# Crystals of four elements: band gaps

The table lists 9 crystals of four elements with their band gaps, calculated with HSE06@PBE in GPAW 26.7.0. Prior to these calculations, all structures had been relaxed with PBEsol. The column of mean atomic mass was obtained from the formula alone.

| crystal | band gap (eV) | mean atomic mass (u) |
|---|---|---|
| RbKPtI6 (F-43m) | 0.941 | 120.1 |
| ZnCdTeSe (P3m1) | 1.571 | 96.1 |
| Cd4TeSeS2 (Cm) | 1.215 | 90.0 |
| PtSn3SeS7 (R3m) | 1.464 | 71.2 |
| SiGe5Sn3C9 (P31m) | 1.980 | 47.5 |
| Zr2HfGeO8 (P-4m2) | 2.444 | 46.8 |
| MgAg2SiO4 (I-4) | 2.252 | 41.5 |
| Al4GaInP6 (C222) | 2.289 | 39.9 |
| Li2TaNbO6 (C2/c) | 5.762 | 38.4 |

Li2TaNbO6 has the largest band gap (5.762 eV) and RbKPtI6 the smallest band gap (0.941 eV). Where the mean atomic mass is higher, the band gap is mostly smaller. An exception is ZnCdTeSe: its mean atomic mass is higher than that of Cd4TeSeS2 (96.1 u against 90.0 u), yet its band gap is larger (1.571 eV against 1.215 eV).